The density and lattice parameter a shown for the following 6 crystals of space group I4/mmm that contain antimony were obtained by calculation, with LDA as the method and CP2K as the code. The mean atomic mass comes from the formula of each crystal rather than from the calculations.

```
crystal  density (g/cm³)  mean atomic mass (u)   a (Å)
In3Sb2P             6.92                103.16  4.1195
Zr4Sb4C             5.45                 95.99  4.5276
Sb2SeO2             7.10                 70.90  3.7684
Ca2Sb               3.77                 67.31  4.6617
BSb                 7.25                 66.28  3.5088
Ca4Sb2O             4.14                 59.98  4.5985
```

Sorted by lattice parameter a, the crystals fall in exactly the reverse order of that by density, without exception. At 4.6617 Å, the lattice parameter a of Ca2Sb is the largest in the set. At the other end is BSb, with 3.5088 Å.